The defect formation energy and maximum gap near the Fermi level of point defects in crystals that contain arsenic as calculated

The table below lists the defect formation energy and maximum gap near the Fermi level of 14 point defects in crystals that contain arsenic, as I calculated them with LDA in CP2K.

| crystal | crystal structure | defect | defect formation energy (eV) | max. gap near the Fermi level (eV) |
|---|---|---|---|---|
| Al4AsP3 | I-42m | O interstitial, −0.5% biaxial strain in the (001) plane, cell of 41 atoms | -2.2 | 1.5 |
| Al2In2As3P | R3m | O interstitial, cell of 33 atoms | -1.9 | 0.7 |
| Al4SbAs2P | P-42m | As-on-Sb antisite, cell of 64 atoms | -0.9 | 0.7 |
| AlIn4As4P | Cm | Al-on-In antisite (site 2 of 4), cell of 30 atoms | -0.6 | 0.2 |
| Al4As3P | R3m | P-on-As antisite (site 1 of 3), cell of 32 atoms | -0.3 | 1.4 |
| Al5SbAs3P | R3m | Sb-on-P antisite, cell of 40 atoms | 0.9 | 0.2 |
| As2Te3 | C2/m | Te vacancy (site 1 of 3), cell of 29 atoms | 1.6 | 0.3 |
| GaInAsP | R3m | As vacancy, +1.5% biaxial strain in the (0001) plane, cell of 27 atoms | 1.9 | 0.5 |
| Al8Sb3As2P3 | P3m1 | Sb-on-Al antisite (next to 1 As and 3 Sb), cell of 48 atoms | 2.0 | 0.5 |
| AlInAs2 | P-4m2 | As-on-Al antisite, +2% biaxial strain in the (001) plane, cell of 32 atoms | 2.1 | 0.4 |
| AlB3As2P2 | R3m | Al-on-As antisite (3-fold site), cell of 32 atoms | 2.3 | 0.2 |
| Al2Ga3Sb4As | Imm2 | Sb vacancy (site 1 of 4), cell of 49 atoms | 3.1 | 0.5 |
| Al2AsP | R3m | As interstitial, cell of 53 atoms | 3.3 | 0.7 |
| VCd2AsO7 | Cm | O vacancy (site 3 of 5), cell of 32 atoms | 4.4 | 1.5 |

- Of the crystals listed, the O vacancy in VCd2AsO7 has the highest defect formation energy (4.4 eV) and the O interstitial in Al4AsP3 the lowest defect formation energy (-2.2 eV).
- I see no clear relation between the maximum gap near the Fermi level and the defect formation energy in this table.
- Separating out the 10 crystals that contain phosphorus gives a mean defect formation energy of 0.4 eV for them and 2.8 eV for the rest.

The defects are neutral, and their energies are for atoms exchanged with the pure elements.